# Lattice parameter c and minimum direct gap in crystals of space group R3

Calculations with r2SCAN in the unnamed plane-wave code gave the lattice parameter c and minimum direct gap of 8 crystals of space group R3. The table shows the results. Unlike the other columns, the mean atomic mass is not computed. It is fixed by the formula.

| crystal | c (Å) | mean atomic mass (u) | minimum direct gap (eV) |
|---|---|---|---|
| Na2TaNbO6 | 13.69 | 41.6 | 3.29 |
| TaNbAg2O6 | 13.81 | 58.6 | 2.39 |
| In6BSb7 | 11.02 | 110.9 | 0.16 |
| GaIn6P7 | 10.12 | 69.7 | 1.16 |
| GaIn6As7 | 10.47 | 91.6 | 0.17 |
| TaNbH2O6 | 14.37 | 37.2 | 3.34 |
| Li2TaNbO6 | 13.84 | 38.4 | 4.11 |
| AlIn6Sb7 | 11.25 | 112.0 | 0.30 |

There is an inverse trend between the mean atomic mass and the minimum direct gap. Crystals with a higher mean atomic mass mostly show a smaller minimum direct gap. An exception is Li2TaNbO6. Its mean atomic mass of 38.4 u is higher than the 37.2 u of TaNbH2O6. Its minimum direct gap of 4.11 eV is larger than the 3.34 eV of TaNbH2O6. In this table, the minimum direct gap of Li2TaNbO6 is the largest, at 4.11 eV. That of In6BSb7 is the smallest, at 0.16 eV.